**Table of Fermi velocity and density of states near the Fermi level for crystals of two elements**

Here we collect the Fermi velocity and density of states near the Fermi level of 13 crystals of two elements. The values come from calculations with rVV10, run in VASP. These calculations start from structures relaxed beforehand with PBE. The mean atomic mass comes from the chemical formula, not from the calculations.

| crystal | structure | mean Fermi velocity (×10⁵ m/s) | mean atomic mass (u) | DOS within 0.2 eV of the Fermi level (states/eV per atom) |
|---|---|---|---|---|
| TiN | rock salt | 6.90 | 30.94 | 0.432 |
| CoSi2 | fluorite | 7.31 | 38.37 | 0.354 |
| MoB2 | P6/mmm | 6.41 | 39.19 | 0.502 |
| ZrN | rock salt | 9.99 | 52.62 | 0.340 |
| FeNi | P4/mmm | 4.48 | 57.27 | 0.654 |
| TiAs | NiAs type | 2.55 | 61.39 | 0.860 |
| MnAs | NiAs type | 3.18 | 64.93 | 0.748 |
| NiAs | NiAs type | 5.35 | 66.81 | 0.590 |
| CrMo2 | I4/mmm | 5.66 | 81.30 | 0.714 |
| WGe2 | I4/mmm | 4.65 | 109.70 | 0.317 |
| CoPt | P4/mmm | 3.88 | 127.01 | 1.110 |
| WMo | Cmmm | 7.59 | 139.90 | 0.530 |
| IrRu | WC type | 5.11 | 146.64 | 0.965 |

The lowest Fermi velocity belongs to TiAs (2.55 ×10⁵ m/s). The highest belongs to ZrN (9.99 ×10⁵ m/s). There is an inverse trend between the Fermi velocity and the density of states near the Fermi level. Crystals with a higher Fermi velocity mostly show a lower density of states near the Fermi level. WMo and WGe2 break the pattern. The Fermi velocity is 7.59 ×10⁵ m/s for WMo and 4.65 ×10⁵ m/s for WGe2. The density of states near the Fermi level is 0.530 states/eV per atom for WMo and 0.317 states/eV per atom for WGe2, so that of WMo is higher. Crystals that contain arsenic number 3. On average their Fermi velocity is 3.69 ×10⁵ m/s, against 6.20 ×10⁵ m/s for the others.